The density of states near the Fermi level, maximum atomic spin moment and degree of spin polarisation near the Fermi level of crystals that contain nickel

Set out below are the density of states near the Fermi level, maximum atomic spin moment and degree of spin polarisation near the Fermi level of 12 crystals that contain nickel. Every value was calculated with FLEUR, using PBEsol.

```json
[
  {"crystal": "NiPt3", "structure": "Cu3Au type", "DOS within 0.2 eV of the Fermi level (states/eV per atom)": 1.591, "max. spin moment of an atom (μB)": 0.7, "degree of spin polarisation (%)": 43.0},
  {"crystal": "Ni2Pt", "structure": "I4/mmm", "DOS within 0.2 eV of the Fermi level (states/eV per atom)": 1.598, "max. spin moment of an atom (μB)": 0.7, "degree of spin polarisation (%)": 65.4},
  {"crystal": "CoNiCu", "structure": "C2", "DOS within 0.2 eV of the Fermi level (states/eV per atom)": 1.169, "max. spin moment of an atom (μB)": 1.7, "degree of spin polarisation (%)": 72.0},
  {"crystal": "Co2NiRh", "structure": "Pmm2", "DOS within 0.2 eV of the Fermi level (states/eV per atom)": 0.991, "max. spin moment of an atom (μB)": 1.8, "degree of spin polarisation (%)": 33.4},
  {"crystal": "CoNi2Pt", "structure": "Pmm2", "DOS within 0.2 eV of the Fermi level (states/eV per atom)": 1.330, "max. spin moment of an atom (μB)": 1.9, "degree of spin polarisation (%)": 71.2},
  {"crystal": "LaFeNi4", "structure": "P-6m2", "DOS within 0.2 eV of the Fermi level (states/eV per atom)": 1.004, "max. spin moment of an atom (μB)": 2.5, "degree of spin polarisation (%)": 55.7},
  {"crystal": "FeNi2", "structure": "I4/mmm", "DOS within 0.2 eV of the Fermi level (states/eV per atom)": 0.838, "max. spin moment of an atom (μB)": 2.5, "degree of spin polarisation (%)": 49.2},
  {"crystal": "Fe3CoNi3", "structure": "Cm", "DOS within 0.2 eV of the Fermi level (states/eV per atom)": 0.997, "max. spin moment of an atom (μB)": 2.6, "degree of spin polarisation (%)": 56.0},
  {"crystal": "FeCo2Ni", "structure": "P2/m", "DOS within 0.2 eV of the Fermi level (states/eV per atom)": 0.872, "max. spin moment of an atom (μB)": 2.6, "degree of spin polarisation (%)": 57.6},
  {"crystal": "Fe6CoNi2Pt", "structure": "P4mm", "DOS within 0.2 eV of the Fermi level (states/eV per atom)": 0.904, "max. spin moment of an atom (μB)": 2.8, "degree of spin polarisation (%)": 42.8},
  {"crystal": "Fe4Ni2PdPt", "structure": "Pmm2", "DOS within 0.2 eV of the Fermi level (states/eV per atom)": 0.761, "max. spin moment of an atom (μB)": 2.8, "degree of spin polarisation (%)": 46.5},
  {"crystal": "Mn4Co3Ni", "structure": "P4/mmm", "DOS within 0.2 eV of the Fermi level (states/eV per atom)": 0.866, "max. spin moment of an atom (μB)": 3.1, "degree of spin polarisation (%)": 60.0}
]
```

At 1.598 states/eV per atom, the density of states near the Fermi level of Ni2Pt is the highest in the table, whereas that of Fe4Ni2PdPt, at 0.761 states/eV per atom, is the lowest. In most cases, the crystal with the higher density of states near the Fermi level of a given pair is the one with the smaller maximum atomic spin moment. The tendency does not hold for Fe6CoNi2Pt and FeNi2. Although the density of states near the Fermi level of Fe6CoNi2Pt is higher (0.904 states/eV per atom as against 0.838 states/eV per atom), its maximum atomic spin moment of 2.8 μB is larger than the 2.5 μB of FeNi2. For the other crystals the mean density of states near the Fermi level is 1.258 states/eV per atom, while for the 6 that contain iron it is 0.896 states/eV per atom.